## Formation energy, density of states near the Fermi level and mean nearest-neighbour distance of crystals that contain phosphorus

Each row is one of 12 crystals that contain phosphorus. The columns give the formation energy, density of states near the Fermi level and mean nearest-neighbour distance. These are calculated values (PBE, Quantum ESPRESSO).

| crystal | structure | formation energy (eV/atom) | DOS within 0.2 eV of the Fermi level (states/eV per atom) | mean nearest-neighbour distance (Å) |
|---|---|---|---|---|
| Al3PN2 | P3m1 | -0.827 | 0.108 | 1.980 |
| BeGeAsP | R3m | -0.154 | 0.082 | 2.257 |
| LiRuP | P-62m | -0.631 | 0.284 | 2.390 |
| Ga2SbP | P3m1 | -0.202 | 0.056 | 2.467 |
| ZnSnAsP | R3m | -0.130 | 0.118 | 2.490 |
| TiNbP2 | Imm2 | -1.024 | 0.965 | 2.515 |
| GaInBiP | R3m | -0.101 | 0.072 | 2.536 |
| GaP | NiAs type | 0.016 | 0.382 | 2.589 |
| Hg4PTe2Br | Pmm2 | -0.145 | 0.022 | 2.656 |
| Ga2SbP | R-3m | -0.012 | 0.444 | 2.662 |
| GePbBiP | R3m | 0.324 | 0.391 | 2.728 |
| In2SbP | R-3m | 0.013 | 0.487 | 2.854 |

Compare the formation energy and mean nearest-neighbour distance columns. Mostly, where the formation energy is higher, the mean nearest-neighbour distance is larger too. Not all crystals follow it. BeGeAsP has a higher formation energy than TiNbP2, -0.154 eV/atom versus -1.024 eV/atom. Its mean nearest-neighbour distance, however, is smaller: 2.257 Å versus 2.515 Å. There is a further exception. GaInBiP has a higher formation energy than Hg4PTe2Br, -0.101 eV/atom against -0.145 eV/atom. Its mean nearest-neighbour distance, however, is smaller. The values are 2.536 Å for GaInBiP and 2.656 Å for Hg4PTe2Br. The formation energy spans from -1.024 eV/atom for TiNbP2 to 0.324 eV/atom for GePbBiP.